**Crystals that contain cadmium: Debye temperature, elastic constant C11 and elastic constant C33**

Listed here are 10 crystals that contain cadmium and their Debye temperature, elastic constant C11 and elastic constant C33, each value calculated by MACE 0.3.16 with MACE-MPA-0.

| crystal | structure | elastic Debye temperature (K) | C11 (GPa) | C33 (GPa) |
|---|---|---|---|---|
| La2CdSiO6 | R-3 | 346.96 | 220 | 253.30 |
| ScInCdO4 | R3m | 346.21 | 192 | 205.35 |
| CdFeCo2 | P4/mmm | 389.23 | 229 | 161.05 |
| Li6CdO4 | P4_2/nmc | 551.98 | 133 | 160.21 |
| CdCu5O6 | P3m1 | 230.00 | 140 | 151.98 |
| ThCdIr | P-62m | 176.59 | 142 | 151.88 |
| CdHg2S3 | P3m1 | 172.01 | 76 | 79.60 |
| CdHgSeS | P3m1 | 163.74 | 61 | 79.32 |
| MgZnCd2Se4 | I-4 | 207.16 | 57 | 56.60 |
| Cd3Se2S | I-4m2 | 175.91 | 65 | 51.02 |

Debye temperature spans from 163.74 K for CdHgSeS to 551.98 K for Li6CdO4. On the whole, elastic constant C33 follows Debye temperature: the higher the Debye temperature, the higher the elastic constant C33, with exceptions. Compare Li6CdO4 and La2CdSiO6. Li6CdO4 has a higher Debye temperature (551.98 K vs 346.96 K), but its elastic constant C33 is lower: 160.21 GPa vs 253.30 GPa.